### Band gap and ionisation energy of films that contain indium

The table covers 6 films that contain indium. Each row gives band gap and ionisation energy as calculated with RPBE+D3(BJ), using PySCF 2.15.1. The geometries are those relaxed with PBEsol, a separate step with another method.

| crystal | crystal structure | film | band gap (eV) | ionisation energy (eV) |
|---|---|---|---|---|
| In2AsN(110) | – | 9 Å, N at the surface | 0.18 | 4.72 |
| AlInAs2(11-20) | R3m | 6.2 Å | 0.44 | 4.97 |
| Al3In2P5(100) | Imm2 | 6.0 Å | 0.55 | 5.37 |
| In2SbAs(110) | – | 9 Å, Sb at the surface | 0.73 | 4.39 |
| InAs(110) | – | 9 Å, As at the surface | 0.95 | 4.85 |
| In2AsP(110) | – | 9 Å, P at the surface | 0.99 | 5.16 |

The band gap is largest for In2AsP(110), at 0.99 eV, and smallest for In2AsN(110), at 0.18 eV. Here the ionisation energy and the band gap seem unrelated, at least in any way the table makes clear.